Here we compare 14 crystals of three elements in terms of their volume per atom and density. The values were computed with PBE, using CP2K 2026.2. The mean atomic mass is included for reference. It comes from the formula, not from the calculations.

```
crystal	structure	volume per atom (Å³)	density (g/cm³)	mean atomic mass (u)
ZrNbB4	Immm	9.74	6.5	38
TiMoN2	Pmma	9.98	7.1	43
NbVC2	P-6m2	10.20	6.8	42
FeW2B2	Immm	10.32	14.3	89
Co3AlB	Pm-3m	10.60	6.7	43
CuAgO	half-Heusler	14.00	7.4	62
Ti2InN	P6_3/mmc	14.64	6.4	56
NbAl10W	P312	15.84	4.8	46
LaOF	R-3m	16.38	5.9	58
ZrTiSi2	P2_1/m	16.47	4.9	49
TiSiO4	P2_1	18.49	2.1	23
InBP2	R3m	18.64	4.2	47
BaTiS3	Amm2	23.28	4.0	56
Ca4Se3S	Pm-3m	25.96	3.4	54
```

The density and the volume per atom broadly run against each other: where the density is higher, the volume per atom is usually smaller. Compare CuAgO with ZrNbB4. Although CuAgO has the higher density (7.4 g/cm³ versus 6.5 g/cm³), its volume per atom of 14.00 Å³ is larger than that of ZrNbB4, which is 9.74 Å³. Density is the mean atomic mass divided by the volume per atom. For CuAgO the larger volume is outweighed by the heavier atoms, with a mean mass of 62 u compared with 38 u for ZrNbB4, and so CuAgO is denser. The volume per atom spans a range from 9.74 Å³ for ZrNbB4 to 25.96 Å³ for Ca4Se3S. PBE usually gives volumes slightly larger than measured ones, and therefore densities that are slightly too low.